### Lattice parameter a and density for a set of crystals with the rock-salt structure

For 13 crystals with the rock-salt structure, we calculated the lattice parameter a and density with BLYP as implemented in VASP. Unlike the other columns, the mean atomic mass was not calculated but taken from the formula.

| crystal | a (Å) | density (g/cm³) | mean atomic mass (u) |
|---|---|---|---|
| ScS | 5.309 | 3.4 | 38.51 |
| SnSe | 6.221 | 5.5 | 98.84 |
| GaN | 4.333 | 6.8 | 41.87 |
| MnO | 4.500 | 5.2 | 35.47 |
| PbTe | 6.741 | 7.3 | 167.40 |
| PbSe | 6.363 | 7.4 | 143.09 |
| MgO | 4.267 | 3.4 | 20.15 |
| KBr | 6.825 | 2.5 | 59.50 |
| PbS | 6.138 | 6.9 | 119.63 |
| ZrS | 5.329 | 5.4 | 61.64 |
| TiC | 4.382 | 4.7 | 29.94 |
| CaO | 4.878 | 3.2 | 28.04 |
| BaS | 6.564 | 4.0 | 84.70 |

PbSe shows the highest density, 7.4 g/cm³. At the other end, KBr has the lowest density, 2.5 g/cm³. The density mostly increases with the mean atomic mass, so a higher mean atomic mass usually means a higher density. A departure from this pattern appears for KBr and TiC. The mean atomic mass is higher for KBr (59.50 u) than for TiC (29.94 u), yet the density is lower for KBr (2.5 g/cm³) than for TiC (4.7 g/cm³). The lower density of KBr relative to TiC arises despite its heavier atoms. It follows from the larger space each atom occupies. The volume per atom is 39.74 Å³ for KBr, compared with 10.52 Å³ for TiC. As density equals mean atomic mass over volume per atom, this explains the result. Another counterexample is BaS. Although its mean atomic mass (84.70 u) is higher than that of GaN (41.87 u), its density (4.0 g/cm³) is lower than that of GaN (6.8 g/cm³). The comparison of BaS and GaN shows that atomic mass alone does not set the density. BaS has the heavier atoms but also the larger volume per atom, at 35.35 Å³ against 10.17 Å³. Since density is mean atomic mass over volume per atom, the difference in volume decides the outcome. The 3 crystals that contain lead have a mean density of 7.2 g/cm³, compared with 4.4 g/cm³ for the others.